## Computed volume per atom, shear modulus, Debye temperature and elastic constant C44 of crystals that contain lithium

The volume per atom, shear modulus, Debye temperature and elastic constant C44 of 9 crystals that contain lithium, calculated at the PET-OMat-S level with UPET 0.3.1, are listed in the table.

| crystal | volume per atom (Å³) | shear modulus (GPa) | elastic Debye temperature (K) | C44 (GPa) |
|---|---|---|---|---|
| SrLi2Ga (R-3m) | 24.644 | 8.53 | 197 | 10.01 |
| LiAlC2O6 (R-3) | 9.014 | 48.28 | 654 | 20.23 |
| Li2TaSbO6 (R-3) | 10.796 | 100.73 | 594 | 123.33 |
| NaLi2As (Heusler) | 16.642 | 24.05 | 378 | 28.19 |
| LiIn2Rh (Heusler) | 17.371 | 31.15 | 253 | 58.50 |
| NaLiHfWO6 (R3) | 11.854 | 78.03 | 488 | 86.48 |
| LiInCo4Se8 (F-43m) | 19.966 | 16.10 | 205 | 23.35 |
| Li2MgMnPd4 (R-3m) | 14.563 | 34.56 | 296 | 29.89 |
| LiMgSb (half-Heusler) | 21.449 | 19.24 | 264 | 29.69 |

A higher Debye temperature is generally accompanied by a smaller volume per atom, although the trend is not strict. This tendency is not followed by NaLi2As and Li2MgMnPd4. Although the Debye temperature of NaLi2As is higher (378 K against 296 K), its volume per atom of 16.642 Å³ is larger than the 14.563 Å³ of Li2MgMnPd4.

The upper end of the volume per atom range is occupied by SrLi2Ga (24.644 Å³) and the lower end by LiAlC2O6 (9.014 Å³). The mean volume per atom is 10.555 Å³ for the 3 members that contain oxygen and 19.106 Å³ for the remainder of the set.